The density of states near the Fermi level, minimum optical phonon frequency and shear modulus shown in the table for 8 crystals of space group P3m1 are not measured but computed, using PBE as implemented in CP2K.

| crystal | DOS within 0.2 eV of the Fermi level (states/eV per atom) | min. optical phonon at Γ (cm⁻¹) | shear modulus (GPa) |
|---|---|---|---|
| In2SbP | 0.071 | 32 | 21.8 |
| GaIn2Sb2N | 0.212 | 44 | 19.9 |
| Ge7C | 0.068 | 50 | 46.4 |
| Ge3C | 0.093 | 52 | 55.0 |
| Si2Ge2PbC | 0.051 | 58 | 51.0 |
| InBP2 | 0.107 | 80 | 41.7 |
| Si4GeC | 0.041 | 101 | 68.1 |
| Al3CuPt | 0.206 | 117 | 69.7 |

The shear modulus ranges from 19.9 GPa for GaIn2Sb2N up to 69.7 GPa for Al3CuPt, so these two crystals mark the lowest and the highest shear modulus in the table. A general trend links the two properties, in that a higher minimum optical phonon frequency usually comes with a higher shear modulus. InBP2 and Ge3C run against this tendency. InBP2 has the higher minimum optical phonon frequency (80 cm⁻¹ against 52 cm⁻¹), while its shear modulus of 41.7 GPa is lower than the 55.0 GPa of Ge3C. The 3 crystals that contain indium have a mean shear modulus of 27.8 GPa, compared with 58.0 GPa for the remaining ones.